Notes on crystals that contain magnesium: elastic constant C12 and band gap

Below you find the elastic constant C12 and band gap for 12 crystals that contain magnesium. The numbers are calculated values. We used PBEsol in the unnamed plane-wave code.

\begin{tabular}{lrrr}
\hline
crystal & structure & C12 (GPa) & band gap (eV) \\
\hline
MgGeAsN & P3m1 & 47.1 & 0.88 \\
Mg2BrCl3 & P-6m2 & 37.1 & 2.85 \\
BaMgGa & P4/nmm & 12.6 & 0.00 \\
MgIn & R-3m & 35.8 & 0.00 \\
SrMgF4 & P4/mmm & 72.5 & 5.74 \\
MgZn2O3 & P6\_3mc & 116.0 & 1.31 \\
MgHg4Se5 & I-4m2 & 32.3 & 0.00 \\
MgZrAl2O6 & P4/mmm & 105.3 & 1.95 \\
Mg4As2Te & P-6m2 & 42.5 & 0.75 \\
Mg2AsI & P3m1 & 31.6 & 0.76 \\
MgHfSe3 & R-3 & 45.6 & 1.14 \\
MgGaInO4 & R3m & 133.6 & 2.07 \\
\hline
\end{tabular}

The elastic constant C12 spans a range from 12.6 GPa for BaMgGa to 133.6 GPa for MgGaInO4. Crystals with a higher elastic constant C12 tend to have a larger band gap as well. MgGeAsN and Mg2BrCl3 break the pattern. MgGeAsN has the higher elastic constant C12, at 47.1 GPa against 37.1 GPa. Its band gap, 0.88 eV, is smaller than the 2.85 eV of Mg2BrCl3. MgIn and Mg2AsI are another exception. MgIn has the higher elastic constant C12 (35.8 GPa against 31.6 GPa). Yet its band gap is smaller: 0.00 eV against 0.76 eV. The 3 crystals that contain oxygen have a mean elastic constant C12 of 118.3 GPa. For the others the mean is 39.7 GPa.